### Summary of mean nearest-neighbour distance, band gap, density and lattice parameter c in crystals of space group R-3m that contain selenium

Using VASP with LAK, we computed mean nearest-neighbour distance, band gap, density and lattice parameter c for 9 crystals of space group R-3m that contain selenium. The values follow.

\begin{tabular}{lrrrr}
\hline
crystal & mean nearest-neighbour distance (Å) & band gap (eV) & density (g/cm³) & c (Å) \\
\hline
MgZnSe2 & 2.7161 & 1.04 & 5.1 & 18.855 \\
Sc2AsSe & 2.7393 & 0.00 & 4.8 & 19.289 \\
KPt2Se3 & 2.6387 & 1.15 & 7.0 & 19.326 \\
LiInSe2 & 2.8135 & 1.56 & 5.1 & 19.766 \\
NaYSe2 & 2.9341 & 2.51 & 4.3 & 20.871 \\
HgPbSe2 & 3.0221 & 0.17 & 8.3 & 20.950 \\
CsPt2Se3 & 2.6871 & 1.27 & 7.0 & 21.752 \\
RbLaSe2 & 3.1825 & 2.75 & 4.5 & 23.907 \\
CsLuSe2 & 3.0571 & 2.37 & 6.0 & 25.191 \\
\hline
\end{tabular}

Values of lattice parameter c run from 18.855 Å (MgZnSe2) up to 25.191 Å (CsLuSe2). A larger lattice parameter c mostly goes with a larger mean nearest-neighbour distance. This does not hold for CsPt2Se3 and LiInSe2. Although CsPt2Se3 has the larger lattice parameter c (21.752 Å against 19.766 Å), its mean nearest-neighbour distance of 2.6871 Å is smaller than the 2.8135 Å of LiInSe2.